This page lists the shear modulus and volume per atom of 9 crystals that contain silicon. I calculated all values with PET-OMat-S in UPET 0.3.1.

| crystal | shear modulus (GPa) | volume per atom (Å³) |
|---|---|---|
| Pd3PtSi4 (P4mm) | 47.8 | 14.585 |
| La2Ni4Si3Ge (Amm2) | 52.4 | 16.634 |
| Si2Ge5C (P-42m) | 53.5 | 19.627 |
| TiPdPt2Si4 (Pm) | 49.6 | 15.359 |
| HfSiC2 (P-4m2) | 27.5 | 13.233 |
| Hf2TiSiO8 (I-4m2) | 76.7 | 11.658 |
| TiTaNbSi6 (P2) | 120.1 | 14.566 |
| Ti2V2NiSi3 (Pm) | 80.5 | 13.908 |
| Ti4AlSi4Ge3 (C2) | 84.3 | 15.168 |

Volume per atom ranges from 11.658 Å³ for Hf2TiSiO8 up to 19.627 Å³ for Si2Ge5C. I looked for a link between shear modulus and volume per atom here and did not find a clear one. Mean volume per atom: 17.143 Å³ for the 3 crystals that contain germanium, 13.885 Å³ for all others.